For this exercise we take 8 point defects in crystals that contain nitrogen and tabulate their maximum gap near the Fermi level and maximum atomic spin moment. Every value was calculated with TPSS, using VASP. All geometries were taken from earlier relaxations with PBE.

```
crystal    crystal structure                                      defect  max. gap near the Fermi level (eV)  max. spin moment of an atom (μB)
Si3N4                  I-43d                Si vacancy, cell of 27 atoms                                3.11                             0.468
Al5GaN6                   Cm  Al vacancy (site 4 of 5), cell of 35 atoms                                2.40                             0.443
Si2GeN4                   Pm  Si vacancy (site 4 of 4), cell of 27 atoms                                2.19                             0.341
Si3Ge3N8                  R3                Ge vacancy, cell of 27 atoms                                1.90                             0.530
SiGeSnN4                  Cm  Ge vacancy (6-fold site), cell of 27 atoms                                1.28                             0.337
Sr2NCl                  R-3m                   C-doped, cell of 28 atoms                                1.17                             0.357
Si5GeN8                 R-3m  N vacancy (next to 4 Si), cell of 27 atoms                                0.95                             0.181
Sr2LiCoN2           P4_2/mnm         Li-on-Co antisite, cell of 24 atoms                                0.46                             1.551
```

No crystal in the table exceeds the maximum gap near the Fermi level of the Si vacancy in Si3N4, which is 3.11 eV, and none falls below that of the Li-on-Co antisite in Sr2LiCoN2, which is 0.46 eV. The maximum gap near the Fermi level does not follow the maximum atomic spin moment in any obvious way here.